# Mean nearest-neighbour distance and density for a set of crystals of space group Cm

The table below lists the mean nearest-neighbour distance and density of 13 crystals of space group Cm, calculated with MACE-MPA-0 in MACE 0.3.16.

| crystal | mean nearest-neighbour distance (Å) | density (g/cm³) |
|---|---|---|
| Si4Ge2Sn3C5 | 2.0416 | 5.1 |
| Ge13C3 | 2.1725 | 5.5 |
| Ta2CN | 2.2226 | 14.3 |
| ScBAs2 | 2.2230 | 4.9 |
| CoNiSiS4 | 2.2325 | 4.0 |
| La5LuO9 | 2.3152 | 6.9 |
| AlGa3P4 | 2.3843 | 3.6 |
| AlInP2 | 2.4345 | 3.6 |
| Mg2Zn3CdTe2Se4 | 2.5762 | 4.6 |
| Si3Sn3Pb4 | 2.6381 | 6.5 |
| Na3Ag3Au2Se4 | 2.6430 | 5.7 |
| NiRh2Te4 | 2.6455 | 8.3 |
| AlGaIn2Sb4 | 2.7261 | 5.1 |

Within this table, mean nearest-neighbour distance cannot be predicted from density in any evident way. Of the crystals listed, 3 contain carbon. Their mean density is 8.3 g/cm³, against 5.3 g/cm³ for the remainder.